Below you'll find the band gaps of 6 crystals of two elements. Everything was calculated in VASP at the G0W0@PBEsol level. The atomic positions and cells were relaxed with HSE06 first. The mean atomic mass follows directly from the chemical formula, so no calculation was needed for it.

| crystal | structure | mean atomic mass (u) | band gap (eV) |
|---|---|---|---|
| SiGe | P3m1 | 50.4 | 0.93 |
| WO3 | P6/mmm | 58.0 | 1.35 |
| SnO2 | rutile | 50.2 | 2.68 |
| Au2S | Pn-3m | 142.0 | 2.84 |
| SnS2 | I-42d | 60.9 | 3.17 |
| BaO | NiAs type | 76.7 | 3.71 |

In most cases, a crystal with a larger band gap also has a higher mean atomic mass. It doesn't hold for SnO2 compared with SiGe. Its band gap is larger (2.68 eV against 0.93 eV), yet its mean atomic mass, at 50.2 u, is lower than that of SiGe, at 50.4 u. The largest band gap in the table belongs to BaO, at 3.71 eV, and the smallest to SiGe, at 0.93 eV.